**Films that contain gallium compared by electron affinity and minimum direct gap**

VASP calculations with LDA give the electron affinity and minimum direct gap of the 9 films that contain gallium listed here. The underlying crystal structures were obtained by relaxation with PBEsol.

```
crystal	crystal structure	film	electron affinity (eV)	minimum direct gap (eV)
GaAgBrN(11-20)	R3m	10.0 Å	5.798	0.66
GaInO3(100)	C2/m	12.7 Å	5.282	1.82
GaCu2BSe4(100)	I-4	10.8 Å	5.264	0.42
Ga3AsP2(100)	I-4m2	5.8 Å	5.224	0.71
GaSb(11-20)	wurtzite	6.5 Å	4.700	0.85
GaAs(11-20)	wurtzite	8.0 Å	4.082	1.42
AlGaO3(100)	C2/m	11.7 Å	4.060	3.08
Ga5In3Bi2N10(11-20)	–	8 Å, Bi at the surface	3.523	1.43
Al5GaN6(10-10)	P31m	14.1 Å	3.190	2.96
```

GaAgBrN(11-20) has the largest electron affinity (5.798 eV), Al5GaN6(10-10) the smallest (3.190 eV). Electron affinity and minimum direct gap tend to move in opposite directions across the table.

The trend does not hold for GaInO3(100) and GaSb(11-20): with a larger electron affinity (5.282 eV against 4.700 eV), GaInO3(100) has a larger minimum direct gap (1.82 eV against 0.85 eV). Despite similar electron affinities, 5.282 eV and 5.264 eV, the minimum direct gap of GaInO3(100) (1.82 eV) differs clearly from that of GaCu2BSe4(100) (0.42 eV).